The table lists distance to the site's neighbours and substitution energy for 11 point defects in crystals that contain scandium, calculated with MACE-MPA-0 in MACE.

| crystal | crystal structure | defect | mean distance to neighbours (Å) | substitution energy (eV) |
|---|---|---|---|---|
| Y3ScO6 | R3 | Hf-doped, cell of 30 atoms | 2.1327 | 0.13 |
| ScGaCu2O4 | P-3m1 | Hg-doped, cell of 32 atoms | 2.3439 | 4.33 |
| ScGaO3 | R-3 | Zn-doped, cell of 40 atoms | 2.2217 | 6.03 |
| NaScO2 | R-3m | Zn-doped, +4.5% biaxial strain in the (0001) plane, cell of 28 atoms | 2.3972 | 2.63 |
| Sc5AlN6 | P2/m | Se-doped, cell of 24 atoms | 2.5115 | 3.04 |
| LiScS2 | R-3m | P-doped, cell of 52 atoms | 2.5698 | 2.32 |
| Ba2ScTaO6 | P4/mmm | N-doped, cell of 40 atoms | 1.8890 | 4.42 |
| Sc2AlN3 | P-3m1 | Si-doped, cell of 24 atoms | 2.0372 | 1.38 |
| ScAl2In3N6 | P31m | Mg-doped, cell of 36 atoms | 2.0927 | -1.49 |
| Sc6In2O | Fm-3m | Cd-doped, cell of 36 atoms | 3.1854 | 0.53 |
| Sc3GaN4 | R-3m | Hg-doped, cell of 32 atoms | 2.3185 | 3.82 |

Zn-doped ScGaO3 has the highest substitution energy in the table (6.03 eV), and Mg-doped ScAl2In3N6 has the lowest substitution energy (-1.49 eV). Here the substitution energy gives no clear indication of the distance to the site's neighbours. Mean substitution energy: 4.73 eV for the 3 crystals that contain gallium, 1.62 eV for the remaining ones.

The defects are neutral, and their energies are for atoms exchanged with the pure elements.